Computed volume per atom and density for a set of crystals of three elements

Below we give the volume per atom and density for 13 crystals of three elements, as calculated with PBE in the unnamed plane-wave code. Unlike the other columns, the mean atomic mass is not a calculated result. It follows from the formula alone.

```
crystal	mean atomic mass (u)	volume per atom (Å³)	density (g/cm³)
La2AlN2 (I4/mmm)	66.6	18.2	6.1
CuCrO2 (chalcopyrite)	36.9	11.9	5.1
Zn4BeO (P6/mmm)	47.8	14.1	5.6
Nb2SiO2 (I4/mmm)	49.2	13.1	6.2
MgSi3N (P4mm)	24.5	14.3	2.8
Nb3Si2O (P4/mbm)	58.5	14.4	6.8
In2SbAs (P-4m2)	106.6	33.0	5.4
HfAl5N6 (P-3m1)	33.1	9.1	6.1
MgZr2H6 (P-3m1)	23.6	8.9	4.4
MgCdS4 (P6/mmm)	44.2	24.2	3.0
HfPdSe2 (P4/mmm)	110.7	20.5	9.0
HgGeSe3 (P4mm)	102.0	28.2	6.0
Ga2AsN (P4/mmm)	57.1	15.2	6.2
```

The mean atomic mass and the volume per atom follow a common trend: where the mean atomic mass is higher, the volume per atom is usually larger too. The trend does not hold for Nb3Si2O and MgCdS4. Although the mean atomic mass of Nb3Si2O is higher (58.5 u against 44.2 u), its volume per atom is smaller (14.4 Å³ against 24.2 Å³). CuCrO2 and MgSi3N form another exception. CuCrO2 has the higher mean atomic mass (36.9 u versus 24.5 u), yet its volume per atom is smaller (11.9 Å³ versus 14.3 Å³). The volume per atom ranges from 8.9 Å³ for MgZr2H6 to 33.0 Å³ for In2SbAs.